### Computed electron affinity, band gap and ionisation energy for films that contain antimony

This table holds electron affinity, band gap and ionisation energy for 10 films that contain antimony. The calculations used PBE as implemented in GPAW 26.7.0. The structures were relaxed beforehand with r2SCAN.

\begin{tabular}{lrrrrr}
\hline
crystal & crystal structure & film & electron affinity (eV) & band gap (eV) & ionisation energy (eV) \\
\hline
CsSbF6(11-20) & R-3 & 3.8 Å & 3.536 & 5.723 & 9.260 \\
MgSb2O6(100) & P4\_2/mnm & 9.4 Å & 6.337 & 1.770 & 8.107 \\
PbSbAsO6(11-20) & P312 & 5.2 Å & 3.318 & 2.927 & 6.245 \\
Al2SbAs(110) & – & 9 Å, As at the surface & 4.078 & 0.922 & 5.000 \\
Ga3Sb2As(010) & Imm2 & 6.3 Å & 4.652 & 0.150 & 4.802 \\
In3SbP2(010) & Imm2 & 12.9 Å & 4.124 & 0.473 & 4.598 \\
InSb(10-10) & wurtzite & 15.9 Å & 4.137 & 0.365 & 4.502 \\
CdSb(010) & Pbca & 8.3 Å & 3.785 & 0.678 & 4.463 \\
Ga3Sb2P(010) & Imm2 & 18.7 Å & 4.025 & 0.344 & 4.369 \\
KCdSb(100) & P4/nmm & 19.2 Å & 2.909 & 0.297 & 3.206 \\
\hline
\end{tabular}

Crystals with a higher ionisation energy mostly have a larger band gap as well. Compare Ga3Sb2As(010) and CdSb(010). Ga3Sb2As(010) has a higher ionisation energy (4.802 eV, against 4.463 eV for CdSb(010)), but a smaller band gap (0.150 eV, against 0.678 eV).